Crystals that contain tellurium compared by transverse speed of sound, volume per atom, density and bulk modulus

Take 14 crystals that contain tellurium. Their transverse speed of sound, volume per atom, density and bulk modulus, as listed below, were obtained from CHGNet 0.3.0 calculations in the chgnet package.

\begin{tabular}{lrrrr}
\hline
crystal & transverse speed of sound (km/s) & volume per atom (Å³) & density (g/cm³) & bulk modulus (GPa) \\
\hline
MoTe2O9 (P4/mmm) & 4.492 & 14.19 & 4.829 & 169.37 \\
MoTe2O9 (Cmmm) & 4.118 & 15.25 & 4.493 & 115.90 \\
Fe3TeO6 (R3) & 2.167 & 11.77 & 5.517 & 110.33 \\
ZnTeO4 (P2/c) & 2.385 & 11.63 & 6.117 & 98.46 \\
Li2TiTeO6 (Pmm2) & 3.387 & 12.00 & 3.949 & 91.70 \\
MgTe (zinc blende) & 1.219 & 34.44 & 3.662 & 57.30 \\
InCuTe2 (I-42d) & 0.538 & 31.18 & 5.773 & 41.21 \\
Pb4TeSe3 (Pm-3m) & 0.647 & 31.27 & 7.922 & 37.91 \\
Mg2Cd3Te5 (I-4m2) & 0.866 & 35.47 & 4.793 & 36.70 \\
PbTe (rock salt) & 0.758 & 35.52 & 7.825 & 34.60 \\
ZnCd3Te4 (P-43m) & 0.734 & 34.55 & 5.486 & 33.96 \\
Pb3Te2Se (P-3m1) & 0.624 & 33.67 & 7.857 & 31.02 \\
CdTe (zinc blende) & 0.654 & 36.51 & 5.458 & 27.16 \\
MoTeS (F-43m) & 0.712 & 22.40 & 6.315 & 22.02 \\
\hline
\end{tabular}

In the table, MoTe2O9 (P4/mmm) has the highest transverse speed of sound. That value is 4.492 km/s. At the other end sits InCuTe2, with 0.538 km/s. The bulk modulus and the transverse speed of sound tend to move together. A higher bulk modulus usually comes with a higher transverse speed of sound. There can be exceptions. Compare InCuTe2 with ZnCd3Te4. The bulk modulus is 41.21 GPa for InCuTe2 and 33.96 GPa for ZnCd3Te4. The transverse speed of sound is 0.538 km/s for InCuTe2 and 0.734 km/s for ZnCd3Te4. So here the trend breaks, since the transverse speed of sound of InCuTe2 is lower.